## Minimum optical phonon frequency and density in crystals of space group R-3m, calculated values

Each row gives one of 10 crystals of space group R-3m, with the minimum optical phonon frequency and density calculated with PET-OMat-S in UPET.

```
crystal,min. optical phonon at Γ (cm⁻¹),density (g/cm³)
LaMg2Pt9,24.36,14.748
TiTa2Nb2N5,68.60,10.337
AgMo,89.41,10.239
CrFeRh4Ge2,53.63,9.888
PdPtSi4,44.04,7.385
Zr4TiN5,102.50,6.885
Sc2AlInN4,109.42,5.365
FeCoSi4,100.09,4.840
Mg2NCl,79.56,2.842
CaP2C,125.24,1.722
```

The density ranges from 1.722 g/cm³ for CaP2C to 14.748 g/cm³ for LaMg2Pt9. Crystals with a higher minimum optical phonon frequency tend to have a lower density, though not in every case. Compared with Mg2NCl, Zr4TiN5 has the higher minimum optical phonon frequency (102.50 cm⁻¹ against 79.56 cm⁻¹) and still the higher density (6.885 g/cm³ against 2.842 g/cm³).

Whether each of these crystals can be made is not settled by such calculations. Some of them exist only on paper.